Sulfur vacancies: defect formation energy and gap between filled and empty levels

All values in the table are calculated. They cover the defect formation energy and gap between filled and empty levels of 15 sulfur vacancies and come from PBE+D3(BJ) runs in VASP 6.6.1.

```
crystal,crystal structure,defect,defect formation energy (eV),gap between filled and empty levels (eV)
Sb4S4I3Br,Pm,"S vacancy (site 1 of 4), cell of 23 atoms",1.611,1.478
Al2SeS,P-6m2,"S vacancy, cell of 31 atoms",3.940,0.735
HfSn3SeS7,P3m1,"S vacancy (site 3 of 7), cell of 35 atoms",1.691,0.663
W2Mo2Se5S3,Pm,"S vacancy (site 1 of 3), cell of 23 atoms",3.596,0.561
W2Mo2SeS7,Cm,"S vacancy (site 4 of 7), cell of 23 atoms",3.529,0.558
Sn3SeS5,P3m1,"S vacancy (site 5 of 5), cell of 35 atoms",1.785,0.518
GaInSeS,R3m,"S vacancy, cell of 27 atoms",3.351,0.499
ZrSnSeS3,P3m1,"S vacancy (site 3 of 3), cell of 23 atoms",1.830,0.451
W3MoSeS7,P3m1,"S vacancy (site 4 of 7), cell of 47 atoms",3.527,0.405
Sn4Se3S5,Pm,"S vacancy (site 5 of 5), cell of 23 atoms",1.715,0.389
TiSnS4,P-3m1,"S vacancy (next to 3 Sn), cell of 23 atoms",1.753,0.301
WS2,P6_3/mmc,"S vacancy, +2.4% biaxial strain in the (0001) plane, cell of 23 atoms",2.387,0.202
WMo3Se3S5,Pm,"S vacancy (site 3 of 5), cell of 23 atoms",3.402,0.082
ZrHfSeS3,P3m1,"S vacancy (site 3 of 6), cell of 35 atoms",3.619,0.000
Mo4Te2SeS5,P3m1,"S vacancy (site 4 of 5), cell of 35 atoms",3.368,0.000
```

- Knowing the defect formation energy of a crystal here says little about its gap between filled and empty levels.
- The mean defect formation energy is 1.755 eV for the 5 crystals that contain tin and 3.233 eV for the others.
- The S vacancy in Al2SeS has the highest defect formation energy in the table (3.940 eV), and the S vacancy in Sb4S4I3Br the lowest defect formation energy (1.611 eV).